Results for films with (001) faces: work function, maximum atomic spin moment and density of states near the Fermi level

We look at 11 films with (001) faces in this table. The work function, maximum atomic spin moment and density of states near the Fermi level were calculated with PBEsol, using GPAW.

```
crystal       crystal structure                     film  work function (eV)  max. spin moment of an atom (μB)  DOS within 0.2 eV of the Fermi level (states/eV per atom)
MnSe(001)                     –   8 Å, Mn at the surface               4.352                               4.1                                                        0.4
Ti3O5(001)                    –  10 Å, Ti at the surface               3.182                               0.0                                                        0.5
CrGeTe2(001)               Pnnm                    6.1 Å               4.512                               3.5                                                        0.5
MgFe2O3(001)             I4/mmm                    6.4 Å               3.158                               3.4                                                        0.8
FeNi2Cu(001)                  –   9 Å, Cu at the surface               4.966                               2.5                                                        0.9
CoCu(001)                  Pmmn                   15.0 Å               4.460                               1.6                                                        0.9
Co2Cu3(001)                Immm                   12.2 Å               4.775                               1.6                                                        1.0
TiVSi(001)                    –    7 Å, V at the surface               4.418                               1.1                                                        1.2
CoNi(001)                 Fd-3m                    3.5 Å               4.890                               1.8                                                        1.3
Ni(001)                     fcc                    3.5 Å               5.169                               0.8                                                        1.7
Ni2Pt(001)                 P2/m                    6.3 Å               5.364                               0.9                                                        1.7
```

The largest work function belongs to Ni2Pt(001) (5.364 eV). The smallest work function belongs to MgFe2O3(001) (3.158 eV). Crystals with a larger work function tend to have a higher density of states near the Fermi level as well.

Compare FeNi2Cu(001) with TiVSi(001). The work function is 4.966 eV for FeNi2Cu(001) and 4.418 eV for TiVSi(001). By the tendency, you would expect the opposite of what we find: the density of states near the Fermi level of FeNi2Cu(001) is lower, 0.9 states/eV per atom against 1.2 states/eV per atom. A similar work function does not mean a similar density of states near the Fermi level. MnSe(001) and TiVSi(001) show this: 4.352 eV and 4.418 eV for the work function, but 0.4 states/eV per atom and 1.2 states/eV per atom for the density of states near the Fermi level. The 4 crystals that contain nickel have a mean work function of 5.097 eV. For the others the mean is 4.122 eV.